Crystals that contain boron: bulk modulus, transverse speed of sound and density

The values below are calculated, not measured. They give the bulk modulus, transverse speed of sound and density of 12 crystals that contain boron, from MACE-MPA-0 runs in MACE 0.3.16.

| crystal | bulk modulus (GPa) | transverse speed of sound (km/s) | density (g/cm³) |
|---|---|---|---|
| ReMoB2 (P2/c) | 403.7 | 3.5 | 12.37 |
| TaB2 (P6_3/mmc) | 337.8 | 4.5 | 11.51 |
| Co2B (antifluorite) | 212.6 | 2.4 | 7.53 |
| MnCo2NiB4 (Pm) | 237.7 | 4.1 | 7.22 |
| MnFe3B4 (Pm) | 220.6 | 4.8 | 7.07 |
| VMn3Al2B4 (Cm) | 224.2 | 5.0 | 5.56 |
| VCrB4 (Pmma) | 279.6 | 6.2 | 5.27 |
| AlGaBSb3 (C222_1) | 59.0 | 2.2 | 5.11 |
| InBP2 (P3m1) | 70.4 | 2.3 | 4.26 |
| B4AsP3 (P-43m) | 174.5 | 5.3 | 3.61 |
| B3PN2 (Cmc2_1) | 198.8 | 5.9 | 3.10 |
| AlBPN (Pmc2_1) | 109.7 | 3.9 | 2.87 |

Of all crystals here, ReMoB2 has the highest density. Its value is 12.37 g/cm³. The lowest density belongs to AlBPN, with 2.87 g/cm³. As a rule, the density is higher where the bulk modulus is higher. The rule does not always hold. Among the departures from this tendency is VCrB4. Its bulk modulus of 279.6 GPa exceeds the 212.6 GPa of Co2B, whereas its density (5.27 g/cm³) is lower than the 7.53 g/cm³ found for Co2B. Split the table in two. The 4 crystals that contain phosphorus have a mean density of 3.46 g/cm³. The remaining ones average 7.71 g/cm³.

Keep in mind that these calculations do not show whether every crystal can be made. Some exist only on paper.